For 7 films that contain nickel we calculated the work function and mean nearest-neighbour distance with PBEsol in VASP 6.6.1, and the table collects the results.

```
crystal,crystal structure,film,work function (eV),mean nearest-neighbour distance (Å)
HfNi4W(100),–,"8 Å, Ni at the surface",4.98,2.5012
CoNiRu2(110),Pmmm,4.2 Å,5.23,2.4430
AlNi(110),–,"8 Å, Al at the surface",4.80,2.4299
TiNiSi2(100),–,"8 Å, Ti at the surface",4.35,2.3783
NiSi(100),Pnma,7.7 Å,4.90,2.2625
NiRhAs(100),P4/nmm,5.3 Å,4.95,2.3532
CoNiMoB4(001),–,"12 Å, Ni at the surface",5.10,1.9200
```

If you look for a relation between the mean nearest-neighbour distance and the work function here, you won't find a clear one. The mean nearest-neighbour distance is largest for HfNi4W(100) (2.5012 Å) and smallest for CoNiMoB4(001) (1.9200 Å).